We ran PET-OMAD-S calculations in UPET on 10 point defects in crystals that contain mercury, and the table shows the resulting defect formation energy, outward shift of the neighbours and maximum shift of a host atom.

```
crystal      crystal structure                                                defect  defect formation energy (eV)  mean outward shift of neighbours (Å)  max. shift of a host atom (Å)
Cs2HgGeCl6                Amm2                          Cs vacancy, cell of 29 atoms                         4.014                                  0.10                          0.288
ZnHgTeS                   P3m1                          Hg vacancy, cell of 35 atoms                         1.809                                 -0.14                          0.247
Ti3Hg                    Pm-3n                   Hg-on-Ti antisite, cell of 32 atoms                         1.588                                  0.03                          0.151
MgZnCdHgTe4                I-4                   Cd-on-Mg antisite, cell of 32 atoms                         0.854                                  0.02                          0.023
Cu2HgSiTe4               I-42m                   Cu-on-Hg antisite, cell of 32 atoms                         0.270                                 -0.21                          0.216
LiHg                 CsCl type                          Hg vacancy, cell of 31 atoms                         0.141                                 -0.08                          0.084
ZnHg4Te5                   R3m            Hg vacancy (site 4 of 4), cell of 29 atoms                         1.399                                 -0.33                          0.379
CdHg2Te3                  P3m1  Te vacancy (next to 1 Cd and 3 Hg), cell of 23 atoms                         1.436                                 -0.66                          3.899
Cd2HgTe3                 I-4m2  Te vacancy (next to 2 Cd and 2 Hg), cell of 29 atoms                         1.786                                 -0.14                          0.955
Zn2HgTe2Se               I-4m2                          Te vacancy, cell of 29 atoms                         1.360                                 -0.25                          0.956
```

Looking at the maximum shift of a host atom, the values span from 0.023 Å for the Cd-on-Mg antisite in MgZnCdHgTe4 to 3.899 Å for the Te vacancy in CdHg2Te3. There is a general tendency for the maximum shift of a host atom to be smaller in crystals whose outward shift of the neighbours is larger, with some exceptions. The Cs vacancy in Cs2HgGeCl6 and the Hg vacancy in LiHg break the pattern: the Cs vacancy in Cs2HgGeCl6 has the larger outward shift of the neighbours of the two (0.10 Å versus -0.08 Å), and still its maximum shift of a host atom (0.288 Å) is larger than that of the Hg vacancy in LiHg (0.084 Å). The defects are neutral, and their energies refer to atoms exchanged with the pure elements.